### Calculated formation energy and density of crystals of space group P4/mmm

The following table gives formation energy and density for 8 crystals of space group P4/mmm. Each value is a calculated one. The method is SevenNet-0, and the program is SevenNet.

\begin{tabular}{lrr}
\hline
crystal & formation energy (eV/atom) & density (g/cm³) \\
\hline
Na4BrCl3 & -1.67 & 2.6 \\
Mg6GaSn & -0.10 & 3.2 \\
Rb2IBr & -1.70 & 3.8 \\
Sr2NbSbO6 & -2.38 & 5.5 \\
Sr2TiRuO6 & -2.49 & 5.6 \\
Y2Ga8Co & -0.50 & 6.6 \\
HfVN2 & -1.31 & 10.2 \\
Fe5Ni2Pt3 & -0.13 & 12.7 \\
\hline
\end{tabular}

In this set, the formation energy does not follow the density in any clear way. In this table, the formation energy of Mg6GaSn is the highest, at -0.10 eV/atom. That of Sr2TiRuO6 is the lowest, at -2.49 eV/atom.